# Calculation of band gaps for crystals that contain aluminium

Calculations were carried out with Quantum ESPRESSO at the LDA level for 12 crystals that contain aluminium. The band gaps obtained are listed below. Prior to these calculations, the structures were relaxed with PBEsol. The mean atomic mass was determined from the formula of each crystal, not from the calculations.

| crystal | structure | band gap (eV) | mean atomic mass (u) |
|---|---|---|---|
| Al5Ni | R-3c | 0.00 | 32 |
| Y2ScAlN4 | R3m | 0.15 | 38 |
| Al12W | Im-3 | 0.00 | 39 |
| GaAlP2 | R3m | 1.39 | 40 |
| AlBAs2 | P-4m2 | 0.41 | 47 |
| Al3BAs4 | Amm2 | 0.40 | 49 |
| TiAlCoCu | P4mm | 0.00 | 49 |
| ScAlIn4N6 | P3m1 | 0.69 | 51 |
| TiAlCu6 | Pmm2 | 0.00 | 57 |
| AlBSbAs | R3m | 0.64 | 59 |
| AlGa3Sb2As2 | P-4m2 | 0.17 | 79 |
| TiAlRu6 | Pmm2 | 0.00 | 85 |

The 3 crystals that contain titanium have a mean band gap of 0.00 eV, while the mean for the others is 0.43 eV. For the crystals listed, the mean atomic mass does not follow the band gap in any evident way. The possibility of making all of these crystals is not shown by these calculations, and some of the crystals exist only on paper.